The following table contains the formation energy, longitudinal speed of sound and Young's modulus of 16 crystals of space group Pm. All values are calculated, using PET-MAD-S 1.6 in UPET.

| crystal | formation energy (eV/atom) | longitudinal speed of sound (km/s) | Young's modulus (GPa) |
|---|---|---|---|
| In5AgAu4 | −0.1688 | 2.555 | 32.6 |
| ZnCd3TeSe2S | −0.7385 | 3.683 | 48.3 |
| Ge4Te3Se | −0.0621 | 3.235 | 54.1 |
| Ge2SnPb | 0.1497 | 3.442 | 57.0 |
| Al5InSb2As4 | −0.4249 | 4.897 | 81.2 |
| Al5InAs5P | −0.5771 | 5.494 | 95.0 |
| Pd4Si3Ge | −0.4758 | 5.245 | 158.3 |
| ScAlIn2N4 | −0.8924 | 6.646 | 166.3 |
| Si4GeSnC2 | 0.3524 | 6.869 | 166.5 |
| HfTiSiGe | −0.7353 | 5.363 | 199.9 |
| HfTi3Si2Ge2 | −0.7036 | 5.921 | 201.5 |
| Si5PbN8 | −0.7693 | 7.737 | 222.6 |
| Al2Ga3InN6 | −0.8629 | 7.745 | 265.7 |
| Y2Sc3Al2InN8 | −1.5741 | 8.018 | 289.5 |
| Ti4NbRuC3N3 | −1.0911 | 8.256 | 354.7 |
| NbW2CN2 | −0.4366 | 6.202 | 358.3 |

On the whole, the Young's modulus is higher where the longitudinal speed of sound is higher, though the tendency is not strict. Si5PbN8 and NbW2CN2 run against this tendency. Si5PbN8 has the higher longitudinal speed of sound of the two (7.737 km/s against 6.202 km/s), yet its Young's modulus is lower (222.6 GPa against 358.3 GPa). Of the crystals in the table, 6 contain nitrogen. Their mean Young's modulus is 276.2 GPa, while that of the other crystals is 109.4 GPa.